This table covers 12 crystals of space group R3 that contain oxygen. Their mean nearest-neighbour distance, effective electron mass, effective hole mass and lattice parameter c were obtained from calculations with LDA in CP2K 2026.2.

| crystal | mean nearest-neighbour distance (Å) | electron mass (mₑ) | hole mass (mₑ) | c (Å) |
|---|---|---|---|---|
| Sc2SnPbO6 | 2.0722 | 0.7 | 2.60 | 14.4776 |
| Al3InO6 | 1.8827 | 0.4 | 2.25 | 13.1996 |
| MgZnGe2O6 | 1.8787 | 0.3 | 2.08 | 13.6933 |
| MgCdGe2O6 | 1.9090 | 0.3 | 2.05 | 14.1797 |
| ScAlGa2O6 | 1.9126 | 0.4 | 2.04 | 13.4801 |
| ScGaIn2O6 | 2.0173 | 0.3 | 1.93 | 14.1058 |
| YGa2InO6 | 2.0252 | 0.3 | 1.79 | 13.8744 |
| ScAlSnPbO6 | 2.0056 | 1.2 | 1.73 | 14.2533 |
| Al2SnPbO6 | 1.9506 | 0.6 | 1.70 | 13.5301 |
| Al3BiO6 | 1.9105 | 0.6 | 1.61 | 13.2887 |
| AlBi3O6 | 2.0456 | 1.3 | 1.54 | 14.5067 |
| AlGa3O6 | 1.8959 | 0.3 | 1.42 | 13.2344 |

Of all entries, the largest lattice parameter c belongs to AlBi3O6 (14.5067 Å) and the smallest lattice parameter c to Al3InO6 (13.1996 Å). In most pairs of crystals, the one whose mean nearest-neighbour distance is larger also has the larger lattice parameter c. Take Al2SnPbO6 and MgCdGe2O6. The mean nearest-neighbour distance of Al2SnPbO6 is larger, 1.9506 Å against 1.9090 Å, but its lattice parameter c, 13.5301 Å, is smaller than that of MgCdGe2O6, 14.1797 Å. Al3BiO6 is a further exception when compared with MgZnGe2O6. Its mean nearest-neighbour distance is larger, 1.9105 Å versus 1.8787 Å, but its lattice parameter c is smaller, 13.2887 Å versus 13.6933 Å.